## Crystals of space group P1 that contain oxygen compared by lattice parameter a, lattice parameter b and effective hole mass

This entry covers 7 crystals of space group P1 that contain oxygen. Their lattice parameter a, lattice parameter b and effective hole mass come from LDA calculations run in VASP 6.6.1.

| crystal | a (Å) | b (Å) | hole mass (mₑ) |
|---|---|---|---|
| Zr2HfTiO8 | 5.0009 | 5.088 | 2.844 |
| TaGaO4 | 5.0432 | 5.208 | 1.923 |
| HfSi2GeN4O2 | 5.1019 | 5.522 | 2.148 |
| ZrSi2GeN4O2 | 5.1159 | 5.475 | 1.488 |
| SrCa3Zn2W2O12 | 5.3916 | 5.553 | 0.805 |
| ZrHf3Te2S2O4 | 5.7534 | 5.759 | 0.550 |
| Zr3HfTe2S2O4 | 5.7805 | 5.816 | 0.622 |

Zr3HfTe2S2O4 has the largest lattice parameter a in the table, at 5.7805 Å, and Zr2HfTiO8 the smallest, at 5.0009 Å. In general, where the lattice parameter b is larger, the lattice parameter a is larger too, with some exceptions. It does not hold for HfSi2GeN4O2 and ZrSi2GeN4O2. Here the crystal with the larger lattice parameter b, HfSi2GeN4O2 (5.522 Å against 5.475 Å), is also the one whose lattice parameter a is smaller (5.1019 Å against 5.1159 Å).